**Calculated values: distance to the site's neighbours and change in volume per atom of point defects in crystals that contain boron**

Listed here are the distance to the site's neighbours and change in volume per atom of 12 point defects in crystals that contain boron. Each value was computed with PBEsol in the unnamed code.

| crystal | crystal structure | defect | mean distance to neighbours (Å) | change in volume (%) |
|---|---|---|---|---|
| AlB5Sb6 | P3m1 | Si-doped, cell of 48 atoms | 2.5155 | 1.856 |
| AlGa2BAs4 | P3m1 | Ge-doped, cell of 72 atoms | 2.4424 | 0.165 |
| TiB | Pnma | Sc-doped, cell of 32 atoms | 2.4222 | 1.384 |
| CuBSe2 | I-42d | 25% Bi | 2.3617 | 8.638 |
| VB2 | P6/mmm | Ta-doped, cell of 24 atoms | 2.3335 | 2.657 |
| Ru2B3 | P6_3/mmc | Al-doped, cell of 40 atoms | 2.3161 | 2.467 |
| WB4 | Immm | Ta-doped, +1.5% biaxial strain in the (001) plane, cell of 30 atoms | 2.3093 | 0.402 |
| WB3 | R-3m | 12.5% V | 2.2880 | -0.930 |
| LiGeBO4 | I-4 | Hg-doped, −1.2% biaxial strain in the (001) plane, cell of 56 atoms | 2.2826 | 2.391 |
| Ga5InBAs7 | R3m | 5% Be | 2.2665 | -1.262 |
| B | R-3m | 8.33% Be | 1.8743 | 3.284 |
| Al2GaB3N6 | P3m1 | Si-doped, cell of 48 atoms | 1.8304 | 2.100 |

The change in volume per atom is largest for CuBSe2 with 25% Bi (8.638 %) and smallest for Ga5InBAs7 with 5% Be (-1.262 %). Sorting these crystals by change in volume per atom gives no clear order in distance to the site's neighbours.